## Elastic constant C13, formation energy, volume per atom and density calculated for crystals of space group P3m1 that contain sulfur

The following table gathers 10 crystals of space group P3m1 that contain sulfur. For each of them, the elastic constant C13, formation energy, volume per atom and density were obtained by calculation with PET-OMat-S in UPET.

```
crystal,C13 (GPa),formation energy (eV/atom),volume per atom (Å³),density (g/cm³)
CuHgSeS,44,-0.10,23.6,6.61
HgPbTeS,14,-0.15,35.9,6.57
AgGaS2,46,-0.37,19.5,5.16
Zn2Hg2SeS3,36,-0.43,24.3,6.03
ZnCd2HgS4,37,-0.53,24.9,5.17
MgCd4Hg3Se4S4,32,-0.54,27.9,5.65
Cd6TeS5,34,-0.59,27.7,4.81
MgZn5Se2S4,35,-0.87,21.8,4.04
Mg2Zn4SeS5,37,-0.97,21.7,3.50
CaZn3SeS3,35,-1.00,23.6,3.62
```

Of all the crystals in the table, AgGaS2 has the highest elastic constant C13, 46 GPa, and HgPbTeS the lowest, 14 GPa. As a broad tendency, the crystals with the larger volume per atom are those with the lower elastic constant C13, but the tendency admits exceptions. ZnCd2HgS4 is an exception: its volume per atom is larger than that of MgZn5Se2S4 (24.9 Å³ against 21.8 Å³), yet its elastic constant C13 is higher, 37 GPa against 35 GPa. It should be kept in mind that such calculations say nothing about whether each of these crystals can actually be made. Some of them exist only on paper.